The values in the following table are the surface energy, band gap and mean nearest-neighbour distance of 18 films with (110) faces that contain chlorine. I obtained them from PBEsol calculations carried out in GPAW.

```
crystal,crystal structure,film,surface energy (J/m²),band gap (eV),mean nearest-neighbour distance (Å)
CuCl(110),zinc blende,16.9 Å,-0.153,1.4,2.245
Cs2HfCl6(110),Fm-3m,10.9 Å,0.088,4.0,2.685
CsLi2Cl3(110),Cmcm,21.9 Å,0.090,5.3,2.512
Cs2SnCl6(110),Fm-3m,7.3 Å,0.092,2.9,2.679
CsRbCl2(110),P4/mmm,6.7 Å,0.097,4.6,3.275
PbCl2(110),fluorite,4.9 Å,0.121,3.6,2.716
NaLiCl2(110),P4/mmm,10.7 Å,0.132,5.3,2.576
Na2BrCl(110),P4/mmm,11.5 Å,0.140,4.6,2.830
LiAgCl2(110),P4/mmm,10.7 Å,0.145,1.3,2.583
Cs2Ga2Br3Cl3(110),Fmm2,11.3 Å,0.175,0.8,2.642
RbCl(110),CsCl type,13.7 Å,0.191,4.3,3.338
Cs2NaInCl6(110),Fm-3m,11.1 Å,0.200,3.0,2.733
CsCl(110),rock salt,12.2 Å,0.203,4.3,3.367
KCl(110),CsCl type,7.9 Å,0.209,4.3,3.204
Na3Li3I2Cl4(110),P2/m,10.4 Å,0.314,3.3,2.490
NaCl(110),rock salt,11.9 Å,0.351,4.4,2.735
LiCl(110),rock salt,12.6 Å,0.381,5.1,2.458
AgCl(110),rock salt,9.6 Å,0.387,0.8,2.662
```

Sorting the crystals by band gap brings no clear order into their mean nearest-neighbour distance.